### Exercise: elastic constant C33, volume per atom and maximum zone-centre phonon frequency without LO shift for crystals that contain vanadium

The table holds calculated elastic constant C33, volume per atom and maximum zone-centre phonon frequency without LO shift for 19 crystals that contain vanadium. The method was PET-OMat-S, and the program was UPET 0.3.1.

```json
[
  {"crystal": "NbVAg2O6 (R3)", "C33 (GPa)": 153.24, "volume per atom (Å³)": 12.16, "max. phonon at Γ, no LO shift (cm⁻¹)": 822.5},
  {"crystal": "VTlC2 (R3m)", "C33 (GPa)": 212.13, "volume per atom (Å³)": 14.84, "max. phonon at Γ, no LO shift (cm⁻¹)": 820.9},
  {"crystal": "CsYV2O6 (P4/mmm)", "C33 (GPa)": 367.30, "volume per atom (Å³)": 12.29, "max. phonon at Γ, no LO shift (cm⁻¹)": 765.6},
  {"crystal": "Ta2VC3 (P-6)", "C33 (GPa)": 563.66, "volume per atom (Å³)": 11.33, "max. phonon at Γ, no LO shift (cm⁻¹)": 762.2},
  {"crystal": "TiVSnC (P3m1)", "C33 (GPa)": 224.39, "volume per atom (Å³)": 17.38, "max. phonon at Γ, no LO shift (cm⁻¹)": 668.0},
  {"crystal": "V3Ga2Fe3N2 (P-4m2)", "C33 (GPa)": 286.90, "volume per atom (Å³)": 11.53, "max. phonon at Γ, no LO shift (cm⁻¹)": 658.7},
  {"crystal": "Y3VO6 (P-62m)", "C33 (GPa)": 252.89, "volume per atom (Å³)": 17.29, "max. phonon at Γ, no LO shift (cm⁻¹)": 630.3},
  {"crystal": "VN (WC type)", "C33 (GPa)": 884.02, "volume per atom (Å³)": 8.61, "max. phonon at Γ, no LO shift (cm⁻¹)": 602.9},
  {"crystal": "VGeSnC (P3m1)", "C33 (GPa)": 133.38, "volume per atom (Å³)": 18.61, "max. phonon at Γ, no LO shift (cm⁻¹)": 588.4},
  {"crystal": "Ti2VN3 (I4/mmm)", "C33 (GPa)": 479.23, "volume per atom (Å³)": 9.36, "max. phonon at Γ, no LO shift (cm⁻¹)": 587.5},
  {"crystal": "ZrTi4V2N7 (R3m)", "C33 (GPa)": 421.65, "volume per atom (Å³)": 9.72, "max. phonon at Γ, no LO shift (cm⁻¹)": 587.4},
  {"crystal": "HfVSi2 (R-3m)", "C33 (GPa)": 209.12, "volume per atom (Å³)": 15.73, "max. phonon at Γ, no LO shift (cm⁻¹)": 387.6},
  {"crystal": "VNiSi4 (R-3m)", "C33 (GPa)": 242.84, "volume per atom (Å³)": 14.15, "max. phonon at Γ, no LO shift (cm⁻¹)": 384.1},
  {"crystal": "VAgP2 (R-3m)", "C33 (GPa)": 161.78, "volume per atom (Å³)": 15.46, "max. phonon at Γ, no LO shift (cm⁻¹)": 376.2},
  {"crystal": "V2Se8I (I422)", "C33 (GPa)": 60.03, "volume per atom (Å³)": 27.35, "max. phonon at Γ, no LO shift (cm⁻¹)": 330.9},
  {"crystal": "VCo2MoAs4 (P-6m2)", "C33 (GPa)": 251.87, "volume per atom (Å³)": 14.91, "max. phonon at Γ, no LO shift (cm⁻¹)": 296.0},
  {"crystal": "V3Fe3Co2 (P-4m2)", "C33 (GPa)": 275.50, "volume per atom (Å³)": 11.84, "max. phonon at Γ, no LO shift (cm⁻¹)": 291.4},
  {"crystal": "V6BiSb (P-6m2)", "C33 (GPa)": 249.91, "volume per atom (Å³)": 16.06, "max. phonon at Γ, no LO shift (cm⁻¹)": 278.1},
  {"crystal": "V3Pd3Pt2Ge2 (P3m1)", "C33 (GPa)": 184.61, "volume per atom (Å³)": 17.28, "max. phonon at Γ, no LO shift (cm⁻¹)": 270.2}
]
```

The volume per atom and the elastic constant C33 mostly move in opposite ways. A crystal with a larger volume per atom usually has a lower elastic constant C33. Not every pair follows the trend. Take Y3VO6 and NbVAg2O6, with a volume per atom of 17.29 Å³ and 12.16 Å³. The elastic constant C33 values are 252.89 GPa and 153.24 GPa. So the elastic constant C33 of Y3VO6 is higher, against the trend.